# Crystals that contain nickel: Poisson's ratio, bulk modulus, elastic constant C11 and elastic constant C44

What we had here were 9 crystals that contain nickel, and for each of them we calculated the Poisson's ratio, bulk modulus, elastic constant C11 and elastic constant C44 with PBE, using CP2K 2026.2.

<table>
<tr><th>crystal</th><th>structure</th><th>Poisson's ratio</th><th>bulk modulus (GPa)</th><th>C11 (GPa)</th><th>C44 (GPa)</th></tr>
<tr><td>LuNiP</td><td>half-Heusler</td><td>0.3193</td><td>117.36</td><td>197</td><td>41.8</td></tr>
<tr><td>NiPdSi4</td><td>R-3m</td><td>0.4186</td><td>132.86</td><td>175</td><td>22.9</td></tr>
<tr><td>YNi2Si2</td><td>I4/mmm</td><td>0.2751</td><td>136.20</td><td>235</td><td>86.5</td></tr>
<tr><td>AlNiCu</td><td>I4mm</td><td>0.3838</td><td>147.64</td><td>156</td><td>106.8</td></tr>
<tr><td>NiPtSiGe</td><td>P4mm</td><td>0.3479</td><td>148.05</td><td>173</td><td>61.7</td></tr>
<tr><td>CoNiSi</td><td>half-Heusler</td><td>0.4566</td><td>152.34</td><td>161</td><td>22.3</td></tr>
<tr><td>Al2NiRh</td><td>P4/mmm</td><td>0.3009</td><td>172.80</td><td>236</td><td>111.3</td></tr>
<tr><td>AlNi2W</td><td>Heusler</td><td>0.3935</td><td>212.91</td><td>231</td><td>106.7</td></tr>
<tr><td>NiPtRu2</td><td>P4mm</td><td>0.2718</td><td>260.61</td><td>506</td><td>157.2</td></tr>
</table>

The highest Poisson's ratio in the table belonged to CoNiSi (0.4566), and the lowest Poisson's ratio belonged to NiPtRu2 (0.2718). As a tendency rather than a strict rule, the crystals with the higher Poisson's ratios had the lower elastic constants C11. NiPdSi4 and AlNiCu were among the cases that broke the trend. With 0.4186, NiPdSi4 had a Poisson's ratio that was higher than the 0.3838 of AlNiCu, and still its elastic constant C11 of 175 GPa was higher than the 156 GPa of AlNiCu. The Poisson's ratio alone did not settle the elastic constant C11. YNi2Si2 at 0.2751 and NiPtRu2 at 0.2718 were close in Poisson's ratio, yet their elastic constants C11 were 235 GPa and 506 GPa.